# Band gaps for a set of crystals of space group F-43m

This table collects calculated band gaps for 8 crystals of space group F-43m. The calculations were carried out in VASP 6.6.1 with TPSS. All structures had first been relaxed with PBE, and these relaxed structures were then used for the calculations. The mean atomic mass is fixed by the formula, so it is not one of the calculated results.

| crystal | mean atomic mass (u) | band gap (eV) |
|---|---|---|
| K2InTl | 99.3 | 0.00 |
| LiInIr4O8 | 72.8 | 0.00 |
| CsRbSnBr6 | 90.7 | 1.58 |
| CsRbSnCl6 | 61.1 | 2.85 |
| BaTiSnPbO6 | 60.7 | 2.89 |
| TiSiO4 | 23.3 | 4.07 |
| MgZnAl4O8 | 23.3 | 4.39 |
| ZrSiO4 | 30.6 | 5.28 |

The data suggest that the band gap tends to decrease as the mean atomic mass increases, even if not every crystal follows this. ZrSiO4 goes against this. Its mean atomic mass is higher than that of TiSiO4 (30.6 u against 23.3 u), yet its band gap is larger (5.28 eV against 4.07 eV). The 5 crystals that contain oxygen have a mean band gap of 3.33 eV, whereas the others have a mean of 1.48 eV.